## Computed values of work function and density of states near the Fermi level for films with (10-10) faces

For 17 films with (10-10) faces, the work function and density of states near the Fermi level were obtained from r2SCAN calculations carried out with VASP, and the results are collected in the following table. All calculations start from geometries that had been relaxed with PBEsol.

| crystal | crystal structure | film | work function (eV) | DOS within 0.2 eV of the Fermi level (states/eV per atom) |
|---|---|---|---|---|
| AuPt(10-10) | R-3m | 5.7 Å | 5.496 | 0.948 |
| Ni2P(10-10) | P-62m | 20.1 Å | 5.014 | 0.554 |
| Cu(10-10) | hcp | 10.9 Å | 4.700 | 0.340 |
| NbReSi(10-10) | P-62m | 17.7 Å | 4.495 | 0.494 |
| Al3CoNi2(10-10) | P-3m1 | 14.0 Å | 4.459 | 0.594 |
| IrSn(10-10) | NiAs type | 6.9 Å | 4.456 | 0.437 |
| TiWGe(10-10) | P-62m | 12.1 Å | 4.307 | 0.682 |
| In3Ni2(10-10) | P-3m1 | 3.8 Å | 4.296 | 0.862 |
| TiNb3Al2Ru6(10-10) | P-3m1 | 3.8 Å | 4.208 | 0.786 |
| Ba2TiMnSe6(10-10) | – | 12 Å, Se at the surface | 4.165 | 0.243 |
| HfTiN2(10-10) | P-3m1 | 5.3 Å | 3.988 | 0.298 |
| HfN(10-10) | NiAs type | 10.8 Å | 3.974 | 0.350 |
| In(10-10) | P6_3/mmc | 8.6 Å | 3.924 | 0.493 |
| Hf(10-10) | hcp | 11.0 Å | 3.919 | 1.231 |
| TiN(10-10) | NiAs type | 10.1 Å | 3.417 | 0.395 |
| LaInPd2(10-10) | P6_3/mmc | 8.0 Å | 3.312 | 0.607 |
| LaZnPd2(10-10) | P6_3/mmc | 3.8 Å | 3.189 | 0.631 |

The extremes of the work function in this set are AuPt(10-10), at 5.496 eV, and LaZnPd2(10-10), at 3.189 eV, the former being the largest and the latter the smallest. No clear relation between the density of states near the Fermi level and the work function appears in this table.